We report calculated volume per atom and band gap for 14 crystals that contain lithium. Calculations used PBE in VASP. The mean atomic masses listed are formula-based values, not calculation results. Measured band gaps are usually larger than those obtained with PBE.

\begin{tabular}{lrrrr}
\hline
crystal & structure & volume per atom (Å³) & mean atomic mass (u) & band gap (eV) \\
\hline
Li2In2Sn2Sb3As & Fmm2 & 29.87 & 92.1 & 0.000 \\
LiAgBrCl & P4/mmm & 21.92 & 57.5 & 1.071 \\
LiGaTeS & P3m1 & 20.95 & 59.1 & 0.000 \\
Li6Br3N & C2/m & 18.97 & 29.5 & 2.355 \\
Li2Zn2GaSb & Pm & 18.65 & 56.0 & 0.000 \\
NaLi4Ag3S4 & P-43m & 18.46 & 41.9 & 1.077 \\
SrLiN & P4\_2/mmc & 18.29 & 36.2 & 0.272 \\
Li2Pd & R3m & 15.73 & 40.1 & 0.000 \\
Li4CuAgAs2 & R3m & 14.68 & 43.6 & 0.000 \\
LiZnAsO4 & I-4 & 13.47 & 30.2 & 2.987 \\
Li6IClO2 & P4/mmm & 13.08 & 23.6 & 4.314 \\
Li6BrClO2 & P4/mmm & 12.20 & 18.9 & 4.609 \\
LiNiIO6 & P312 & 11.46 & 32.1 & 1.103 \\
Li2VAlO4 & P2/m & 8.72 & 19.5 & 0.000 \\
\hline
\end{tabular}

Among the listed crystals, volume per atom is largest for Li2In2Sn2Sb3As (29.87 Å³) and smallest for Li2VAlO4 (8.72 Å³). The data show a general trend of mean atomic mass rising with volume per atom.

For Li6Br3N and Li4CuAgAs2 the trend does not hold: Li6Br3N has the larger volume per atom (18.97 Å³, 14.68 Å³ for Li4CuAgAs2), and its mean atomic mass of 29.5 u is lower than the 43.6 u of Li4CuAgAs2. The volume per atom averages 11.79 Å³ over the 5 entries that contain oxygen and 19.72 Å³ over all other entries.